# Calculated Poisson's ratio, lattice parameter a, band gap and elastic constant C33 for crystals of space group P3m1

The table lists Poisson's ratio, lattice parameter a, band gap and elastic constant C33 for 10 crystals of space group P3m1. All values were calculated with LDA in CP2K.

```
crystal     Poisson's ratio   a (Å)  band gap (eV)  C33 (GPa)
Al4SbAs3             0.2646  4.0539            0.7     144.45
Si3Sn                0.2431  3.9755            0.0     182.17
Al2GaSb2P            0.2568  4.1478            0.2     129.19
Si5Sn                0.2434  3.9308            0.0     177.30
HgZnTe2              0.3325  4.4019            0.0      94.41
AlGa2SbAs2           0.2563  4.0862            0.0     133.18
Ga3AsP2              0.2412  3.8708            1.2     174.04
Ge2SnSe3             0.2371  3.9673            0.2      58.26
Al2BiAs              0.2745  4.1943            0.0     119.64
Sn4Se3S5             0.2469  3.6955            0.1      34.52
```

The table shows a tendency: a higher Poisson's ratio goes mostly with a larger lattice parameter a. Against the trend, Sn4Se3S5 has a higher Poisson's ratio than Ge2SnSe3, 0.2469 against 0.2371, and a lattice parameter a that is smaller, 3.6955 Å against 3.9673 Å. Of the crystals listed, 4 contain tin. For them the Poisson's ratio averages 0.2426. The remaining crystals average 0.2710.